# Computed effective electron mass and band gap of crystals of two elements

This table holds calculated values, not measured ones: the effective electron mass and band gap of 9 crystals of two elements, obtained with rev-vdW-DF2 in VASP. The mean atomic mass is not a result of the calculations. It follows from the formula.

\begin{tabular}{lrrr}
\hline
crystal & electron mass (mₑ) & band gap (eV) & mean atomic mass (u) \\
\hline
PF3 (P6\_3) & 2.16 & 5.7 & 22 \\
PdO2 (CdI2 type) & 0.73 & 0.8 & 46 \\
Sn3O4 (P2\_1/c) & 0.58 & 2.0 & 60 \\
TeCl2 (rutile) & 0.56 & 0.7 & 66 \\
BaS (rock salt) & 0.44 & 2.1 & 85 \\
TeBr4 (I4\_1/amd) & 0.80 & 2.2 & 89 \\
Sb2Se3 (Pnma) & 0.42 & 0.8 & 96 \\
MoTe2 (R3m) & 0.53 & 0.7 & 117 \\
PbTe (Cmcm) & 0.19 & 0.6 & 167 \\
\hline
\end{tabular}

- The effective electron mass ranges from 0.19 mₑ for PbTe to 2.16 mₑ for PF3.
- On the whole, the effective electron mass is smaller where the mean atomic mass is higher, though not in every case.
- Compare TeBr4 with Sn3O4. Although TeBr4 has the higher mean atomic mass, 89 u against 60 u, its effective electron mass of 0.80 mₑ is larger than that of Sn3O4, 0.58 mₑ.